Table of maximum zone-centre phonon frequency without LO shift and minimum optical phonon frequency for crystals of space group Cm

21 crystals of space group Cm were calculated with PET-OMat-S in UPET. The table gives their maximum zone-centre phonon frequency without LO shift and minimum optical phonon frequency.

```
crystal        max. phonon at Γ, no LO shift (cm⁻¹)  min. optical phonon at Γ (cm⁻¹)
Ta3VN4O4                                        925                               12
HfTiV2O8                                        798                              -95
Y3Sc2Al3N8                                      724                              -46
Y3Sc2Ga3N8                                      678                              -47
Nb3CrC2N2                                       670                              174
Ga3Sb3As2N4                                     620                               20
Al5In3Sb4P2N2                                   567                               34
Al4SbP3                                         424                               65
Ni7PtSi8                                        419                               79
SrSiGe2S5                                       400                             -287
Pt8Si5Ge3                                       383                              -31
BiPSe4                                          373                              -45
AlCoNi                                          369                               86
Ta4Co6CuRh                                      365                              -65
Pd8Si5Ge3                                       347                               68
SrMg2Al2                                        333                               76
MgHg5S6                                         316                               25
MgFeSe2                                         292                               47
In4TeSe2S                                       284                              -32
Sc2Ge2Te4S                                      231                             -110
PbBi3                                           105                               44
```

Nb3CrC2N2 has the highest minimum optical phonon frequency in the table, 174 cm⁻¹, and SrSiGe2S5 the lowest, -287 cm⁻¹. In this set, minimum optical phonon frequency shows no clear dependence on maximum zone-centre phonon frequency without LO shift. Mean minimum optical phonon frequency: -101 cm⁻¹ for the 4 entries that contain sulfur, 22 cm⁻¹ for the rest. Phonon table: negative frequencies stand for imaginary ones. Where they appear, the structure is not stable in this arrangement.